Calculated longitudinal speed of sound, Debye temperature and c-axis lattice thermal conductivity at 300 K of crystals of three elements

The following table contains the longitudinal speed of sound, Debye temperature and c-axis lattice thermal conductivity at 300 K of 6 crystals of three elements. All values are calculated, using PBEsol in VASP 6.6.1.

```
crystal   structure  longitudinal speed of sound (km/s)  elastic Debye temperature (K)  c-axis lattice thermal conductivity at 300 K (W/(m K))
ZrHfO4       I4_1/a                                 6.0                            451                                                     3.3
Cd3Te2Se      I-4m2                                 3.3                            166                                                     3.6
In2CdSe4        I-4                                 3.0                            182                                                     4.0
Cd3SeS2       I-4m2                                 4.0                            204                                                     7.1
NaBO2         I-42d                                 9.3                            871                                                     8.9
Al2SbAs        P3m1                                 5.1                            316                                                    21.7
```

Crystals with a higher longitudinal speed of sound tend to have a higher Debye temperature as well. Comparing Cd3Te2Se with In2CdSe4 gives a counterexample. The longitudinal speed of sound is higher for Cd3Te2Se (3.3 km/s against 3.0 km/s), while the Debye temperature is lower (166 K against 182 K). NaBO2 shows the highest longitudinal speed of sound, 9.3 km/s, whereas In2CdSe4 shows the lowest, 3.0 km/s. Taking the 3 crystals that contain selenium as a group gives a mean longitudinal speed of sound of 3.4 km/s, compared with 6.8 km/s for the rest of the table.